The 10 crystals that contain scandium below are listed with their effective hole mass and band gap, computed by TPSS in VASP 6.6.1. The atomic positions and cell shapes come from an earlier relaxation with PBEsol. Unlike the other columns, the mean atomic mass requires no calculation beyond the formula.

| crystal | structure | mean atomic mass (u) | hole mass (mₑ) | band gap (eV) |
|---|---|---|---|---|
| Sc2AlBiO6 | P-6m2 | 42.2 | 0.9 | 1.9 |
| Y3ScGaInN6 | Cm | 48.4 | 0.4 | 0.9 |
| Sc2GaN3 | I4/mmm | 33.6 | 0.3 | 0.4 |
| Sc2AlInO6 | P-6m2 | 32.8 | 1.3 | 2.6 |
| Y2ScAlO6 | R-3 | 34.6 | 1.0 | 4.6 |
| Y2ScGaN4 | R-3m | 43.6 | 0.6 | 0.6 |
| ScNbO4 | P-4m2 | 33.6 | 1.3 | 1.9 |
| ScAl2InO6 | P-3m1 | 31.0 | 1.6 | 3.1 |
| ScAl2InO6 | R3 | 31.0 | 2.0 | 3.6 |
| Y3Sc2InN6 | Cm | 46.3 | 0.4 | 0.5 |

The table shows a broad positive relation between band gap and effective hole mass: a larger band gap usually accompanies a larger effective hole mass. The trend does not hold for Y2ScAlO6 relative to ScAl2InO6 (P-3m1): band gap 4.6 eV against 3.1 eV, effective hole mass 1.0 mₑ against 1.6 mₑ. The crystal with the larger band gap thus has the smaller effective hole mass. Extremes of effective hole mass: maximum 2.0 mₑ (ScAl2InO6 (R3)), minimum 0.3 mₑ (Sc2GaN3). Whether each of these crystals can actually be made is not determined by such calculations, and some are known only on paper.